Crystals that contain tellurium: calculated band gap, formation energy and density

Listed are 9 crystals that contain tellurium with their band gap, formation energy and density, as calculated by optB88-vdW in CP2K.

| crystal | band gap (eV) | formation energy (eV/atom) | density (g/cm³) |
|---|---|---|---|
| Ge2Sn2TeSe2S (Pm) | 0.570 | -0.344 | 5.09 |
| GeBiSbTe4 (R3m) | 0.317 | -0.160 | 6.37 |
| PtTeS (R3m) | 0.000 | -0.044 | 8.68 |
| ZnHgPb6Te8 (P2/m) | 0.360 | -0.360 | 7.35 |
| BiSbTe2Se (R3m) | 0.157 | -0.239 | 6.56 |
| Al4TeSeS2 (P3m1) | 0.635 | -0.879 | 3.12 |
| WSnTe4 (Imma) | 0.000 | -0.007 | 6.68 |
| Pb4Te2SeS (P2/m) | 0.648 | -0.558 | 7.57 |
| HfW3Te2Se6 (P-6m2) | 0.000 | -0.523 | 8.50 |

Crystals with a larger band gap tend to have a lower formation energy, though not without exceptions. The tendency does not hold for GeBiSbTe4 compared with HfW3Te2Se6. With band gap values of 0.317 eV and 0.000 eV, their formation energies are -0.160 eV/atom and -0.523 eV/atom, so the formation energy of GeBiSbTe4 is higher. A mean band gap of 0.463 eV is obtained for the 4 crystals that contain sulfur, compared with 0.167 eV for the rest.